Calculations with PET-MAD-S 1.6 in UPET supply the density and volume per atom of 9 crystals that contain rhodium, and the table collects the results. The mean atomic mass requires no calculation of the crystal at all, since it follows from the formula.

\begin{tabular}{lrrr}
\hline
crystal & density (g/cm³) & volume per atom (Å³) & mean atomic mass (u) \\
\hline
MgRh2O4 (spinel) & 6.258 & 11.15 & 42 \\
LiRhO2 (R-3m) & 6.315 & 9.32 & 35 \\
RhTe (NiAs type) & 9.522 & 20.10 & 115 \\
LiRh3 (Imm2) & 9.920 & 13.21 & 79 \\
Cu2Rh (I4/mmm) & 10.309 & 12.35 & 77 \\
RhGe (CsCl type) & 10.344 & 14.09 & 88 \\
RhSn (P2\_13) & 10.784 & 17.06 & 111 \\
RhRu (P-3m1) & 12.425 & 13.63 & 102 \\
RhIr (P4/mmm) & 17.526 & 13.98 & 148 \\
\hline
\end{tabular}

- The two ends of the table in volume per atom are RhTe, with 20.10 Å³, and LiRhO2, with 9.32 Å³, the former having the largest volume per atom and the latter the smallest volume per atom.
- The table suggests that the volume per atom follows the mean atomic mass in the same direction, so that a higher mean atomic mass generally goes along with a larger volume per atom.
- RhIr and RhSn run against this tendency. RhIr has the higher mean atomic mass (148 u against 111 u), while its volume per atom of 13.98 Å³ is smaller than the 17.06 Å³ of RhSn.